## The net spin moment per atom, volume per atom and formation energy of crystals of three elements

Here we look at 9 crystals of three elements. For each one, the table gives the net spin moment per atom, volume per atom and formation energy as calculated with PBE using VASP.

```
crystal	structure	net moment per atom (μB)	volume per atom (Å³)	formation energy (eV/atom)
Mn3Fe3Sn2	P-6m2	1.5	13.9	0.079
GdAlO3	C2/m	1.4	12.4	-3.063
Zr5NiPb3	P6_3/mcm	0.0	22.0	-0.325
TiVO4	Imm2	0.2	11.4	-2.682
La2Ni3Si2	P2_1/c	0.0	18.6	-0.699
V2Co9Mo	R3m	0.0	11.0	-0.131
La2VCo16	R3m	1.1	13.2	-0.051
Li2InNi	P-43m	0.0	15.3	-0.148
PrTiO3	R-3c	0.5	12.2	-3.247
```

A first guess might be that volume per atom and formation energy go together, but in this table they show no clear relation.